**Calculated change in volume per atom and distance to the site's neighbours for point defects in crystals that contain magnesium**

For 11 point defects in crystals that contain magnesium I computed the change in volume per atom and distance to the site's neighbours using PET-OMat-S as implemented in UPET. The values are collected below.

```
crystal     crystal structure                      defect  change in volume (%)  mean distance to neighbours (Å)
MgZn5O6                  C222  Al-doped, cell of 24 atoms                 0.475                             1.82
Mg2VO4                 spinel  Cr-doped, cell of 28 atoms                -0.468                             1.84
MgZnO2                   P3m1  Cu-doped, cell of 32 atoms                -0.211                             2.01
MgPbO3                    R3c                      25% Ag                 3.863                             2.29
Rb2MgF4                I4/mmm  Au-doped, cell of 35 atoms                 4.980                             2.30
Cs2MgZnF6               Fm-3m  Li-doped, cell of 40 atoms                 1.079                             2.31
Mg2OsH6                 Fm-3m  Sc-doped, cell of 72 atoms                 0.219                             2.33
Mg3FeB8                  Cmmm  Zn-doped, cell of 24 atoms                -0.532                             2.43
MgTiNi2Sb2              I-42d                    6.25% Te                 0.121                             2.86
MgAl4                     P-1  Pb-doped, cell of 35 atoms                 1.916                             3.06
Mg                        hcp                    4.17% Ag                -1.973                             3.11
```

As far as I can tell, the distance to the site's neighbours and the change in volume per atom vary independently in this table. Of all entries, Mg with 4.17% Ag comes out with the largest distance to the site's neighbours (3.11 Å), while Al-doped MgZn5O6 has the smallest (1.82 Å).